# Nitrogen-doped crystals that contain oxygen: computed maximum atomic spin moment and maximum gap near the Fermi level

I calculated the maximum atomic spin moment and maximum gap near the Fermi level of 9 nitrogen-doped crystals that contain oxygen with PBE0@PBE in GPAW 26.7.0. The results are in the table. Before these calculations, the structures were relaxed with r2SCAN, a different method.

```json
[
  {"crystal": "Cs3TaO8", "crystal structure": "I-42m", "defect": "N-doped, cell of 24 atoms", "max. spin moment of an atom (μB)": 0.2, "max. gap near the Fermi level (eV)": 4.161},
  {"crystal": "Al2O3", "crystal structure": "R-3", "defect": "N-doped, cell of 40 atoms", "max. spin moment of an atom (μB)": 0.3, "max. gap near the Fermi level (eV)": 4.029},
  {"crystal": "K3NbO8", "crystal structure": "I-42m", "defect": "N-doped, cell of 24 atoms", "max. spin moment of an atom (μB)": 0.2, "max. gap near the Fermi level (eV)": 3.984},
  {"crystal": "Ga2O3", "crystal structure": "C2/m", "defect": "N-doped, cell of 30 atoms", "max. spin moment of an atom (μB)": 0.3, "max. gap near the Fermi level (eV)": 3.942},
  {"crystal": "SiO2", "crystal structure": "C2/c", "defect": "N-doped, cell of 24 atoms", "max. spin moment of an atom (μB)": 0.3, "max. gap near the Fermi level (eV)": 3.862},
  {"crystal": "GeO2", "crystal structure": "rutile", "defect": "N-doped, cell of 24 atoms", "max. spin moment of an atom (μB)": 0.3, "max. gap near the Fermi level (eV)": 3.603},
  {"crystal": "TaNbO5", "crystal structure": "Pm", "defect": "N-doped, cell of 28 atoms", "max. spin moment of an atom (μB)": 0.3, "max. gap near the Fermi level (eV)": 2.840},
  {"crystal": "MgZnO2", "crystal structure": "Pm", "defect": "N-doped, cell of 32 atoms", "max. spin moment of an atom (μB)": 0.2, "max. gap near the Fermi level (eV)": 2.739},
  {"crystal": "Sr2PdO3", "crystal structure": "Immm", "defect": "N-doped, cell of 30 atoms", "max. spin moment of an atom (μB)": 0.2, "max. gap near the Fermi level (eV)": 2.270}
]
```

In this table the maximum atomic spin moment and the maximum gap near the Fermi level show no clear relation. N-doped Cs3TaO8 has the largest maximum gap near the Fermi level in the table (4.161 eV). The smallest maximum gap near the Fermi level belongs to N-doped Sr2PdO3 (2.270 eV).